For 7 films with (100) faces, the mean nearest-neighbour distance and surface energy were calculated with PBEsol in the unnamed code. The values are collected in the following table.

| crystal | crystal structure | film | mean nearest-neighbour distance (Å) | surface energy (J/m²) |
|---|---|---|---|---|
| Sc2GeTe4(100) | I-4m2 | 14.6 Å | 2.80 | 0.3 |
| YPd2Ge2(100) | I4/mmm | 4.2 Å | 2.53 | 1.4 |
| Ni2PtRu3(100) | Pmma | 3.7 Å | 2.43 | 2.7 |
| Ca2CuCl2O2(100) | I4/mmm | 9.6 Å | 2.27 | 0.9 |
| Gd2CuO4(100) | I4/mmm | 7.7 Å | 2.06 | 1.3 |
| Hf2TiN3(100) | P2_1/m | 5.4 Å | 2.01 | 3.0 |
| RuB2(100) | Pmmn | 14.3 Å | 1.90 | 2.9 |

Among these crystals, Hf2TiN3(100) has the highest surface energy, at 3.0 J/m², and Sc2GeTe4(100) the lowest, at 0.3 J/m². The table shows a tendency for the mean nearest-neighbour distance to be smaller in crystals whose surface energy is higher. One counterexample is YPd2Ge2(100), whose surface energy of 1.4 J/m² is higher than that of Ca2CuCl2O2(100) (0.9 J/m²). Its mean nearest-neighbour distance of 2.53 Å is nevertheless larger than the 2.27 Å found for Ca2CuCl2O2(100).